## Worked example with crystals that contain magnesium and their minimum optical phonon frequency, maximum zone-centre phonon frequency without LO shift and density of states near the Fermi level

Each row of the table below is one of 6 crystals that contain magnesium. The columns give the minimum optical phonon frequency, maximum zone-centre phonon frequency without LO shift and density of states near the Fermi level, which we calculated with LDA in VASP 6.6.1.

| crystal | structure | min. optical phonon at Γ (cm⁻¹) | max. phonon at Γ, no LO shift (cm⁻¹) | DOS within 0.2 eV of the Fermi level (states/eV per atom) |
|---|---|---|---|---|
| MgW | Cmmm | 114.9 | 296 | 0.55 |
| Mg2CdCu | Heusler | 84.7 | 249 | 0.28 |
| MgIn3 | Cu3Au type | 63.7 | 168 | 0.37 |
| Li3Mg | Fm-3m | 230.0 | 349 | 0.53 |
| MgSc3O | Pm-3m | 197.7 | 450 | 0.61 |
| MgAg2 | Immm | 113.0 | 238 | 0.29 |

The highest density of states near the Fermi level in the table belonged to MgSc3O, with 0.61 states/eV per atom, and the lowest to Mg2CdCu, with 0.28 states/eV per atom. Next we compared the maximum zone-centre phonon frequency without LO shift with the density of states near the Fermi level. Crystals with a higher maximum zone-centre phonon frequency without LO shift mostly had a higher density of states near the Fermi level as well, though not in every case. The trend did not hold for every pair. Mg2CdCu had the higher maximum zone-centre phonon frequency without LO shift (249 cm⁻¹ against 168 cm⁻¹), yet its density of states near the Fermi level (0.28 states/eV per atom) was lower than that of MgIn3 (0.37 states/eV per atom).